## Lattice parameter a and density of crystals with the rock-salt structure

Using VASP at the revPBE+D4 level, we obtain the lattice parameter a and density for 9 crystals with the rock-salt structure. The table below summarizes them. The mean atomic mass does not come from the calculations. It follows directly from the formula.

```
crystal  a (Å)  mean atomic mass (u)  density (g/cm³)
BiTe     6.396                168.29             8.55
HgTe     6.027                164.09             9.96
WC       4.345                 97.93            15.86
InP      5.446                 72.90             6.00
ZrB      4.863                 51.02             5.89
CoO      4.223                 37.47             6.60
FeO      4.286                 35.92             6.06
NaCl     5.708                 29.22             2.09
AlN      4.010                 20.49             4.22
```

As a rule, though not without exception, the crystals with the higher mean atomic mass also show the larger lattice parameter a. WC and NaCl depart from the trend. With a mean atomic mass of 97.93 u, WC exceeds NaCl (29.22 u), yet the lattice parameter a of WC, 4.345 Å, is smaller than that of NaCl, 5.708 Å.